**Calculated formation energy and product of resistivity and mean free path of crystals that contain germanium**

All entries are calculated values: the formation energy and product of resistivity and mean free path of 11 crystals that contain germanium, computed with r2SCAN using the unnamed plane-wave code.

| crystal | formation energy (eV/atom) | resistivity × mean free path (×10⁻¹⁶ Ω m²) |
|---|---|---|
| TiTaGe2 (Pmmm) | −0.168 | 9.53 |
| ZrNiGe (P6_3mc) | −0.829 | 60.11 |
| VSiGe (P4/nmm) | −0.219 | 12.49 |
| TaWSi2Ge2 (Cmmm) | −0.155 | 17.99 |
| BaAlGe (P-6m2) | −0.574 | 22.40 |
| MoSiGe (Fdd2) | −0.155 | 52.19 |
| SrPd2Ge2 (I4/mmm) | −0.735 | 11.33 |
| ZrTiSi3Ge (C2) | −0.466 | 12.88 |
| HfTiGe2 (P4/mmm) | −0.586 | 34.67 |
| TiVSi2Ge2 (F222) | −0.337 | 19.83 |
| TiSiGe (F222) | −0.439 | 12.99 |

No clear relation between product of resistivity and mean free path and formation energy is apparent in this table.